Calculated maximum gap near the Fermi level and change in volume per atom of zinc-doped crystals

This table reports calculated maximum gap near the Fermi level and change in volume per atom for 10 zinc-doped crystals. All values come from r2SCAN+D3(BJ)-ATM calculations performed in the unnamed plane-wave code.

| crystal | crystal structure | defect | max. gap near the Fermi level (eV) | change in volume (%) |
|---|---|---|---|---|
| YAlO3 | Pnma | Zn-doped, cell of 40 atoms | 5.90 | 1.64 |
| Al4Bi2O9 | Pbam | Zn-doped, cell of 30 atoms | 3.14 | 2.05 |
| Mg2AlAgS4 | I-42m | Zn-doped, cell of 40 atoms | 2.96 | −0.76 |
| Al2GaInAsP3 | Cm | Zn-doped, cell of 48 atoms | 1.59 | −0.17 |
| Al4Se3S | P3m1 | Zn-doped, cell of 32 atoms | 1.17 | −0.69 |
| InAgO2 | R-3m | Zn-doped, cell of 28 atoms | 0.85 | −2.51 |
| Ga6AsP5 | Cm | Zn-doped, cell of 36 atoms | 0.81 | −0.24 |
| GaAgO2 | Pna2_1 | Zn-doped, cell of 32 atoms | 0.52 | −0.52 |
| InSe | P-6m2 | Zn-doped, cell of 32 atoms | 0.31 | −1.74 |
| MgB4 | Pnma | Zn-doped, cell of 40 atoms | 0.24 | 3.65 |

With a change in volume per atom of 3.65 %, Zn-doped MgB4 stands at the top of the set. Zn-doped InAgO2 stands at the bottom, with −2.51 %. No consistent tendency in the change in volume per atom can be read from the maximum gap near the Fermi level for this set of crystals.